# Table of change in volume per atom, density of states near the Fermi level and distance to the site's neighbours for point defects in crystals that contain niobium

Calculations with PBEsol in the unnamed code gave the change in volume per atom, density of states near the Fermi level and distance to the site's neighbours of 8 point defects in crystals that contain niobium, which are listed in the table.

| crystal | crystal structure | defect | change in volume (%) | DOS within 0.4 eV of the Fermi level (states/eV per atom) | mean distance to neighbours (Å) |
|---|---|---|---|---|---|
| NbIr3 | Cu3Au type | 16.7% Co | −2.805 | 0.5 | 2.7187 |
| Nb3Te | Pm-3n | 25% Se | −1.854 | 0.5 | 2.8758 |
| Ta2Nb4C3 | Cm | W-doped, cell of 27 atoms | −0.706 | 0.4 | 2.1402 |
| TaNb3Al12 | P2/m | Ni-doped, cell of 32 atoms | −0.588 | 0.4 | 2.7727 |
| Nb2C | CdI2 type | O-doped, cell of 27 atoms | −0.092 | 0.5 | 2.2081 |
| Nb | bcc | Sb-doped, cell of 54 atoms | 0.256 | 1.3 | 2.8957 |
| Ta2NbW5 | P2/m | 25% Hf | 0.808 | 0.6 | 2.7972 |
| NbN | NiAs type | 5.56% F | 1.212 | 0.3 | 2.3122 |

Across these crystals, the change in volume per atom and the distance to the site's neighbours varied without any clear relation to each other. NbN with 5.56% F came out with the largest change in volume per atom (1.212 %), while NbIr3 with 16.7% Co had the smallest (−2.805 %).